# Outward shift of the neighbours and maximum shift of a host atom for a set of antimony vacancies in crystals that contain tellurium

Here you find 11 antimony vacancies in crystals that contain tellurium with their outward shift of the neighbours and maximum shift of a host atom, all calculated with rev-vdW-DF2 using VASP 6.6.1.

| crystal | crystal structure | defect | mean outward shift of neighbours (Å) | max. shift of a host atom (Å) |
|---|---|---|---|---|
| HgGeSb2Te5 | P3m1 | Sb vacancy (site 1 of 2), cell of 35 atoms | −0.127 | 0.5 |
| GeSb2Te2Se2 | R3m | Sb vacancy (next to 6 Se), cell of 27 atoms | 0.047 | 0.4 |
| GeSb2Te4 | R3m | Sb vacancy (site 1 of 2), cell of 27 atoms | −0.076 | 0.3 |
| GaGe2SbTe5 | P3m1 | Sb vacancy, cell of 35 atoms | −0.044 | 0.3 |
| Sb2Te2Se | P-1 | Sb vacancy (next to 2 Se and 4 Te), cell of 29 atoms | −0.004 | 0.2 |
| ScGe2SbTe5 | P3m1 | Sb vacancy, cell of 35 atoms | −0.101 | 0.2 |
| GeSb2Te3Se | R3m | Sb vacancy (site 1 of 2), cell of 27 atoms | −0.029 | 0.2 |
| SnBiSbTe4 | R3m | Sb vacancy, cell of 27 atoms | −0.010 | 0.2 |
| PtGeSb2Te5 | P3m1 | Sb vacancy (site 2 of 2), cell of 35 atoms | −0.114 | 0.2 |
| BiSb3Te3Se3 | R3m | Sb vacancy (site 2 of 3), cell of 29 atoms | −0.039 | 0.2 |
| GeBi2Sb2Te7 | P3m1 | Sb vacancy (site 1 of 2), cell of 35 atoms | −0.076 | 0.2 |

No crystal in the table has an outward shift of the neighbours above that of the Sb vacancy in GeSb2Te2Se2 (0.047 Å) or below that of the Sb vacancy in HgGeSb2Te5 (−0.127 Å). In this table, maximum shift of a host atom and outward shift of the neighbours are not related in any clear way. Averaged over the 4 crystals that contain selenium, the outward shift of the neighbours is −0.006 Å, against −0.078 Å for the rest.